Computed change in volume per atom and distance to the site's neighbours for point defects in crystals that contain tin

Here I report calculated change in volume per atom and distance to the site's neighbours for 7 point defects in crystals that contain tin. All values come from LDA calculations carried out in the unnamed code.

| crystal | crystal structure | defect | change in volume (%) | mean distance to neighbours (Å) |
|---|---|---|---|---|
| Si2Ge3Sn | P3m1 | 12.5% B | -3.830 | 2.14 |
| Ni4AgAuSn4 | Pm | 25% As | -3.198 | 2.39 |
| PtSn2 | fluorite | Al-doped, cell of 24 atoms | -1.868 | 2.67 |
| Cu2SnS3 | Cc | 5.56% P | -0.098 | 2.33 |
| SnPb2Se3 | P-1 | Tl-doped, cell of 24 atoms | 0.414 | 3.06 |
| MgSnTeS | R3m | Se-doped, cell of 52 atoms | 0.466 | 2.72 |
| TiTl4SnF12 | P-3m1 | Pb-doped, cell of 36 atoms | 0.540 | 2.89 |

- A larger change in volume per atom mostly goes along with a larger distance to the site's neighbours in this set.
- An exception: Cu2SnS3 with 5.56% P has a larger change in volume per atom than Ni4AgAuSn4 with 25% As (-0.098 % against -3.198 %), yet its distance to the site's neighbours of 2.33 Å is smaller than the 2.39 Å of Ni4AgAuSn4 with 25% As.
- Of all entries, Tl-doped SnPb2Se3 has the largest distance to the site's neighbours (3.06 Å) and Si2Ge3Sn with 12.5% B the smallest (2.14 Å).